Electron affinity, band gap and ionisation energy across a set of sheets that contain hafnium

In this section we turn to 10 sheets that contain hafnium, whose electron affinity, band gap and ionisation energy were calculated with PBEsol using GPAW 26.7.0 and are set out in the table below. Before these calculations were made, the structures had been relaxed with a different method, PBE+D3(BJ).

| crystal | form | electron affinity (eV) | band gap (eV) | ionisation energy (eV) |
|---|---|---|---|---|
| ZrHfS4 | single layer | 5.351 | 1.010 | 6.36 |
| HfS2 | 2 layers | 5.277 | 1.030 | 6.31 |
| HfPtS4 | 3 layers | 5.289 | 0.740 | 6.03 |
| Hf3Se2S4 | single layer | 5.136 | 0.752 | 5.89 |
| HfS3 | 2 layers | 4.952 | 0.911 | 5.86 |
| HfSeS | parallel, S over Se | 5.268 | 0.444 | 5.71 |
| Hf2Se3S | single layer | 5.193 | 0.389 | 5.58 |
| Zr2HfSe6 | single layer | 5.183 | 0.345 | 5.53 |
| ZrHf2Se6 | 3 layers | 5.288 | 0.159 | 5.45 |
| LiHf2CuSe5 | 2 layers | 4.353 | 0.247 | 4.60 |

Comparing the band gap with the ionisation energy, one finds that the two mostly rise together, a larger band gap going with a higher ionisation energy in most of the table. The tendency does not hold everywhere. Compared with HfPtS4, HfS3 has the larger band gap (0.911 eV against 0.740 eV) but an ionisation energy that is lower, 5.86 eV against 6.03 eV. The highest ionisation energy in the table belongs to ZrHfS4 and the lowest to LiHf2CuSe5, the two values being 6.36 eV and 4.60 eV. Averaged over the 7 crystals that contain sulfur, the ionisation energy comes to 5.96 eV, compared with 5.19 eV for the remainder.